For 9 crystals that contain indium, we report the band gaps as obtained from calculations with SCAN, run in GPAW. The geometries come from an earlier relaxation with PBEsol and were kept as they were for the present calculations. No calculation is needed for the mean atomic mass, which is obtained from the composition given by the formula.

| crystal | structure | band gap (eV) | mean atomic mass (u) |
|---|---|---|---|
| AlGa2In3P6 | P3m1 | 1.1 | 58.1 |
| Li2InAu | F-43m | 0.0 | 81.4 |
| InAlN2 | Pm | 2.2 | 42.5 |
| ScInCu2O4 | C2/m | 1.5 | 43.9 |
| GaIn2N3 | P-3m1 | 0.8 | 56.9 |
| Ga5InAs6 | P3m1 | 0.3 | 76.1 |
| GaIn2As3 | P-3m1 | 0.0 | 87.4 |
| In2SbAs | P3m1 | 0.0 | 106.6 |
| In2Si2O7 | C2/m | 3.5 | 36.2 |

Splitting the table into the 3 crystals that contain arsenic and all others gives mean band gaps of 0.1 eV and 1.5 eV, respectively. In general, the mean atomic mass runs against the band gap: where the band gap is larger, the mean atomic mass is usually lower. An example that runs the other way is AlGa2In3P6, whose band gap of 1.1 eV is larger than the 0.8 eV of GaIn2N3, while its mean atomic mass, 58.1 u, is higher than the 56.9 u found for GaIn2N3.